Volume per atom and Fermi velocity across a set of crystals of space group I4/mmm

Calculated values of volume per atom and Fermi velocity for 10 crystals of space group I4/mmm are collected in the table. The calculations used LDA in CP2K 2026.2. Unlike the other columns, the mean atomic mass comes from the formula, not from the calculations.

\begin{tabular}{lrrr}
\hline
crystal & volume per atom (Å³) & mean atomic mass (u) & mean Fermi velocity (×10⁵ m/s) \\
\hline
Ca & 40.112 & 40 & 2.985 \\
Cr2In & 13.756 & 73 & 3.000 \\
CsI3 & 39.008 & 128 & 3.398 \\
TiGe2 & 16.304 & 64 & 4.582 \\
TiAl2 & 15.312 & 34 & 4.632 \\
GaSe & 19.530 & 74 & 4.887 \\
TiGa3 & 14.828 & 64 & 5.730 \\
ZrAl3 & 16.764 & 43 & 6.049 \\
Al3Cu & 14.277 & 36 & 12.240 \\
Sn & 25.686 & 119 & 15.885 \\
\hline
\end{tabular}

With 15.885 ×10⁵ m/s, Sn has the highest Fermi velocity in the table, while Ca has the lowest, 2.985 ×10⁵ m/s. No clear link between the Fermi velocity and the volume per atom can be seen here.